## Calculated minimum direct gaps for crystals of space group Cmcm

We calculated minimum direct gaps for 6 crystals of space group Cmcm with r2SCAN0 in VASP, and the results are collected in the table below. All structures used here come from an earlier relaxation with PBEsol. Keep in mind that the mean atomic mass is taken from the formula rather than calculated.

\begin{tabular}{lrr}
\hline
crystal & mean atomic mass (u) & minimum direct gap (eV) \\
\hline
MgWO4 & 45.4 & 7.3 \\
KCuO2 & 33.7 & 4.3 \\
MgMoO4 & 30.7 & 6.5 \\
MgSeO4 & 27.9 & 6.3 \\
MgCrO4 & 23.4 & 4.8 \\
MgSO4 & 20.1 & 9.0 \\
\hline
\end{tabular}

MgSO4 comes out on top for minimum direct gap with 9.0 eV, while KCuO2 sits at the bottom with 4.3 eV. There is no obvious pattern connecting minimum direct gap with mean atomic mass in the table.